This entry records calculated distance to the site's neighbours and change in volume per atom for 9 point defects in crystals that contain oxygen. All values were obtained with PET-OMAD-S as implemented in UPET.

```
crystal    crystal structure                      defect  mean distance to neighbours (Å)  change in volume (%)
ZnO              zinc blende                    12.5% Cl                             2.35                   8.2
MgZnO2                  C2/m  Ga-doped, cell of 24 atoms                             2.07                   1.3
K3NbO8                 I-42m  Rb-doped, cell of 48 atoms                             2.81                   1.1
Li2ZrMoO6                 R3  Ta-doped, cell of 40 atoms                             2.00                   0.9
LaCuO3                  R-3c  Zn-doped, cell of 40 atoms                             2.07                   0.9
RuO2                P4_2/mnm   F-doped, cell of 24 atoms                             2.07                   0.9
Al4GaCuO8              F-43m  Mg-doped, cell of 28 atoms                             2.04                   0.7
MgZn4O5                I-4m2                      25% Al                             1.84                   0.4
ZrHf3O8                I-42m                    8.33% Si                             1.69                  −1.1
```

In most cases, a crystal with a larger change in volume per atom also has a larger distance to the site's neighbours. The tendency does not hold for ZnO with 12.5% Cl and Rb-doped K3NbO8. Although the change in volume per atom of ZnO with 12.5% Cl is larger (8.2 %, compared with 1.1 %), its distance to the site's neighbours of 2.35 Å is smaller than the 2.81 Å of Rb-doped K3NbO8. Rb-doped K3NbO8 shows the largest distance to the site's neighbours, 2.81 Å, whereas ZrHf3O8 with 8.33% Si shows the smallest, 1.69 Å.